## Computed maximum gap near the Fermi level and maximum atomic spin moment across point defects in crystals that contain aluminium

The table below lists the maximum gap near the Fermi level and maximum atomic spin moment of 11 point defects in crystals that contain aluminium, all calculated with PBEsol in VASP 6.6.1.

| crystal | crystal structure | defect | max. gap near the Fermi level (eV) | max. spin moment of an atom (μB) |
|---|---|---|---|---|
| AlIn3As4 | P-43m | Ti-doped, cell of 32 atoms | 0.518 | 0.7 |
| Al2GaN3 | P-3m1 | N interstitial, cell of 25 atoms | 2.374 | 0.2 |
| TaAlO4 | Cmmm | Si-doped, cell of 24 atoms | 1.246 | 0.3 |
| LiAlO2 | P3m1 | Mg-doped, cell of 36 atoms | 2.696 | 0.3 |
| AlGaO3 | Cm | Pb-doped, cell of 30 atoms | 1.741 | 0.3 |
| AlPO4 | I-4 | Al-on-P antisite, −1% biaxial strain in the (001) plane, cell of 30 atoms | 5.216 | 0.4 |
| ScAlGa2N4 | P-42m | 25% C | 1.587 | 0.3 |
| Sc2AlGaN4 | I-4 | Sc vacancy (site 2 of 2), cell of 31 atoms | 1.557 | 0.2 |
| CsAlO2 | Fd-3m | Sn-doped, cell of 32 atoms | 2.774 | 0.2 |
| Cr3AlCl4O4 | – | Cr vacancy (6-fold site), sheet, cell of 23 atoms | 0.319 | 2.4 |
| AlGaInN3 | Imm2 | Cd-doped, cell of 30 atoms | 1.004 | 0.1 |

If you sort by maximum gap near the Fermi level, the Al-on-P antisite in AlPO4 comes out on top with 5.216 eV, while the Cr vacancy in Cr3AlCl4O4 sits at the bottom with 0.319 eV. We see no clear connection between maximum atomic spin moment and maximum gap near the Fermi level across these crystals.